The density of states near the Fermi level, surface energy and band gap of 14 films with (110) faces were computed with SIESTA, using WC, and are shown in the following table.

```
crystal	crystal structure	film	DOS within 0.2 eV of the Fermi level (states/eV per atom)	surface energy (J/m²)	band gap (eV)
InBi(110)	zinc blende	7.3 Å	0.121	0.4	0.0
GaBi(110)	zinc blende	6.8 Å	0.150	0.4	0.0
LaH2(110)	fluorite	9.9 Å	0.303	1.0	0.0
LiPd2Sb(110)	Heusler	11.3 Å	0.416	1.0	0.0
LuS(110)	rock salt	7.5 Å	0.428	1.3	0.0
Al3Rh(110)	P4/mmm	4.0 Å	0.576	1.7	0.0
FeN(110)	zinc blende	9.0 Å	0.646	1.8	0.0
ZnNi(110)	P4/mmm	7.7 Å	0.654	2.3	0.0
FeNi(110)	P4/mmm	8.7 Å	0.844	3.0	0.0
FeCo(110)	Cmme	9.1 Å	0.967	3.2	0.0
TiMoN(110)	I4_1md	4.4 Å	0.999	3.1	0.0
BaCa(110)	CsCl type	9.8 Å	1.206	0.6	0.0
Ti(110)	fcc	10.0 Å	1.647	2.2	0.0
NiCu(110)	P4/mmm	7.0 Å	1.691	2.5	0.0
```

As a rule, the surface energy is higher where the density of states near the Fermi level is higher, though the rule is not strict. The tendency does not hold for BaCa(110) and FeN(110). With 1.206 states/eV per atom against 0.646 states/eV per atom, BaCa(110) has the higher density of states near the Fermi level, but with 0.6 J/m² against 1.8 J/m², its surface energy is lower. The mean surface energy is 2.7 J/m² for the 3 crystals that contain iron and 1.5 J/m² for all others.